## Mean nearest-neighbour distance and lattice parameter c of crystals of space group R3c

This entry lists 10 crystals of space group R3c together with their mean nearest-neighbour distance and lattice parameter c, which I obtained from CHGNet 0.3.0 calculations in the chgnet package.

| crystal | mean nearest-neighbour distance (Å) | c (Å) |
|---|---|---|
| VMnO3 | 1.945 | 13.69 |
| NaTaO3 | 2.064 | 13.73 |
| ScGaO3 | 1.977 | 13.94 |
| LiTaO3 | 1.964 | 13.96 |
| GaInO3 | 1.997 | 13.99 |
| TiVO3 | 1.946 | 14.09 |
| VInO3 | 2.058 | 14.14 |
| ScBiO3 | 2.122 | 14.55 |
| ScInO3 | 2.098 | 14.61 |
| LaBiO3 | 2.317 | 15.58 |

Crystals with a larger lattice parameter c mostly have a larger mean nearest-neighbour distance as well, though not without exceptions. Compare TiVO3 with NaTaO3: the first has the larger lattice parameter c (14.09 Å against 13.73 Å) and still the smaller mean nearest-neighbour distance (1.946 Å against 2.064 Å).